Listed below are 10 crystals that contain aluminium together with their formation energy, Young's modulus, density and bulk modulus, as calculated with PET-MAD-S 1.6 using UPET.

```json
[
  {"crystal": "Mg10AlTl", "structure": "C2", "formation energy (eV/atom)": -0.004, "Young's modulus (GPa)": 49.60, "density (g/cm³)": 2.97, "bulk modulus (GPa)": 39.9},
  {"crystal": "AlGa2Sb2N", "structure": "I-4m2", "formation energy (eV/atom)": 0.079, "Young's modulus (GPa)": 64.74, "density (g/cm³)": 5.31, "bulk modulus (GPa)": 68.4},
  {"crystal": "Al2CuAg2", "structure": "Immm", "formation energy (eV/atom)": 0.007, "Young's modulus (GPa)": 66.93, "density (g/cm³)": 7.16, "bulk modulus (GPa)": 95.7},
  {"crystal": "AlIn4As3P2", "structure": "I-4m2", "formation energy (eV/atom)": -0.418, "Young's modulus (GPa)": 76.23, "density (g/cm³)": 4.91, "bulk modulus (GPa)": 62.3},
  {"crystal": "AlGa7Sb3As5", "structure": "Pm", "formation energy (eV/atom)": -0.362, "Young's modulus (GPa)": 90.99, "density (g/cm³)": 5.21, "bulk modulus (GPa)": 58.6},
  {"crystal": "AlInB2Sb4", "structure": "P-4m2", "formation energy (eV/atom)": 0.250, "Young's modulus (GPa)": 92.88, "density (g/cm³)": 5.51, "bulk modulus (GPa)": 65.8},
  {"crystal": "Al3Ga2SbP4", "structure": "Cm", "formation energy (eV/atom)": -0.521, "Young's modulus (GPa)": 106.21, "density (g/cm³)": 3.53, "bulk modulus (GPa)": 71.5},
  {"crystal": "TaAl5", "structure": "P6_322", "formation energy (eV/atom)": -0.206, "Young's modulus (GPa)": 161.45, "density (g/cm³)": 5.49, "bulk modulus (GPa)": 107.3},
  {"crystal": "ScAl2GaN4", "structure": "Pm", "formation energy (eV/atom)": -1.412, "Young's modulus (GPa)": 228.98, "density (g/cm³)": 4.01, "bulk modulus (GPa)": 182.0},
  {"crystal": "AlB2PN2", "structure": "I-4m2", "formation energy (eV/atom)": -0.709, "Young's modulus (GPa)": 382.12, "density (g/cm³)": 3.17, "bulk modulus (GPa)": 206.9}
]
```

Of all entries, AlInB2Sb4 shows the highest formation energy and ScAl2GaN4 the lowest, with values of 0.250 eV/atom and -1.412 eV/atom. For most pairs of crystals, the one with the higher formation energy has the lower Young's modulus. One counterexample is AlInB2Sb4, whose formation energy of 0.250 eV/atom is higher than that of Mg10AlTl (-0.004 eV/atom). Its Young's modulus of 92.88 GPa is nevertheless higher than the 49.60 GPa found for Mg10AlTl. The trend also fails for TaAl5 relative to AlIn4As3P2. Although the formation energy of TaAl5, at -0.206 eV/atom, is higher than the -0.418 eV/atom of AlIn4As3P2, the Young's modulus of TaAl5 is higher, with 161.45 GPa compared with 76.23 GPa. The 3 crystals that contain nitrogen have a mean formation energy of -0.681 eV/atom, while the others average -0.179 eV/atom.